**Properties of sheets that contain oxygen: density of states near the Fermi level, work function and layer spacing**

The table below lists the density of states near the Fermi level, work function and layer spacing of 9 sheets that contain oxygen, calculated with rev-vdW-DF2 in VASP 6.6.1.

```
crystal	form	DOS within 0.2 eV of the Fermi level (states/eV per atom)	work function (eV)	layer spacing (Å)
NbFeSe2O2	2 layers	0.60	5.5	5.702
IrO2	turned 180°, O over O	0.84	6.7	4.618
CoH2O2	3 layers	0.89	2.3	4.623
CuSn2O3	2 layers	0.21	4.4	13.799
CoO2	turned 180°, O over O	0.84	7.9	4.569
VClO	2 layers	0.78	5.4	7.856
MnOF	2 layers	0.24	6.7	5.745
CuO2	4 layers	1.08	7.8	4.004
In2O	turned 180°, In over In	0.12	4.3	6.752
```

A larger layer spacing tends to go with a lower density of states near the Fermi level, although the relation is not strict. The tendency does not hold for VClO and MnOF: VClO has the larger layer spacing of the two, 7.856 Å against 5.745 Å, but its density of states near the Fermi level, 0.78 states/eV per atom, is higher than that of MnOF, 0.24 states/eV per atom. At 1.08 states/eV per atom, CuO2 has the highest density of states near the Fermi level in the table, and In2O, at 0.12 states/eV per atom, has the lowest.